For 17 crystals that contain germanium I computed density, formation energy and volume per atom at the SevenNet-l3i5 level in SevenNet. The table gives the values.

\begin{tabular}{lrrrr}
\hline
crystal & structure & density (g/cm³) & formation energy (eV/atom) & volume per atom (Å³) \\
\hline
Cd2Ge2Bi2AsP & P1 & 6.195 & 0.0484 & 29.953 \\
Si2Ge & Imm2 & 3.323 & 0.0131 & 21.452 \\
Si5Ge3 & Pm & 3.457 & 0.0102 & 21.516 \\
TiCoSi3Ge & C2 & 5.375 & -0.2445 & 13.577 \\
Mg3Si2GeP6 & P31m & 2.418 & -0.2552 & 22.179 \\
SrZn2Ge2 & I4/mmm & 5.725 & -0.3714 & 21.096 \\
CoNiSiGe & Pmc2\_1 & 7.152 & -0.4173 & 12.673 \\
Pt2SiGe & Pmma & 13.162 & -0.4615 & 15.483 \\
GePb5Se2S4 & C2/m & 7.179 & -0.4721 & 26.885 \\
Ru5Si4Ge & R-3m & 8.838 & -0.5505 & 12.970 \\
La2MnCoSiGe & Pmm2 & 6.619 & -0.5815 & 20.588 \\
HfNiGe & half-Heusler & 10.077 & -0.6872 & 17.017 \\
ZrGe2SnO6 & Amm2 & 5.218 & -1.6868 & 14.358 \\
ZrGeO3 & cubic perovskite & 4.947 & -1.9260 & 14.222 \\
TiTaGe2O6 & Fm-3m & 6.297 & -1.9468 & 12.395 \\
Hf2SiGeO8 & Immm & 7.530 & -2.7185 & 10.764 \\
Zr3GeO8 & Immm & 5.295 & -2.8216 & 12.395 \\
\hline
\end{tabular}

On the whole, a larger volume per atom goes with a higher formation energy in this table. This does not hold for GePb5Se2S4 and TiCoSi3Ge. Although GePb5Se2S4 has the larger volume per atom (26.885 Å³ against 13.577 Å³), its formation energy of -0.4721 eV/atom is lower than that of TiCoSi3Ge, -0.2445 eV/atom.

Another exception concerns HfNiGe and CoNiSiGe: HfNiGe has the larger volume per atom (17.017 Å³ against 12.673 Å³), yet its formation energy is lower than that of CoNiSiGe (-0.6872 eV/atom against -0.4173 eV/atom). The highest formation energy in the table belongs to Cd2Ge2Bi2AsP (0.0484 eV/atom), the lowest to Zr3GeO8 (-2.8216 eV/atom). For the 5 crystals that contain oxygen, the formation energy averages -2.2199 eV/atom. For all other crystals in the table it averages -0.3308 eV/atom.